The table lists the outward shift of the neighbours, maximum shift of a host atom and density of states near the Fermi level of 8 point defects in crystals that contain manganese. All values come from calculations with PBE in VASP.

| crystal | crystal structure | defect | mean outward shift of neighbours (Å) | max. shift of a host atom (Å) | DOS within 0.4 eV of the Fermi level (states/eV per atom) |
|---|---|---|---|---|---|
| Mn2ZnSe4 | spinel | Mn-on-Zn antisite, cell of 28 atoms | -0.001 | 0.02 | 0.5 |
| MnZn3 | Cu3Au type | Mn vacancy, cell of 31 atoms | -0.029 | 0.03 | 0.6 |
| MnNi3 | Cu3Au type | Mn vacancy, cell of 31 atoms | -0.042 | 0.04 | 1.2 |
| MnNi | CsCl type | Ni-on-Mn antisite, cell of 32 atoms | 0.023 | 0.06 | 0.7 |
| VMnB4 | Pmmm | Mn vacancy, cell of 23 atoms | -0.034 | 0.06 | 0.4 |
| MnHg | CsCl type | Hg vacancy, cell of 31 atoms | -0.088 | 0.09 | 0.6 |
| MnInNi2 | Heusler | In-on-Ni antisite, cell of 32 atoms | 0.127 | 0.14 | 0.7 |
| MgMnGe | P4/nmm | Ge-on-Mn antisite, cell of 24 atoms | 0.050 | 0.22 | 0.5 |

The table reveals no clear link between the outward shift of the neighbours and the density of states near the Fermi level. No crystal here exceeds the Mn vacancy in MnNi3 in density of states near the Fermi level (1.2 states/eV per atom), and none falls below the Mn vacancy in VMnB4 (0.4 states/eV per atom). Averaged over the 3 crystals that contain nickel, the density of states near the Fermi level is 0.9 states/eV per atom. The remaining crystals average 0.5 states/eV per atom.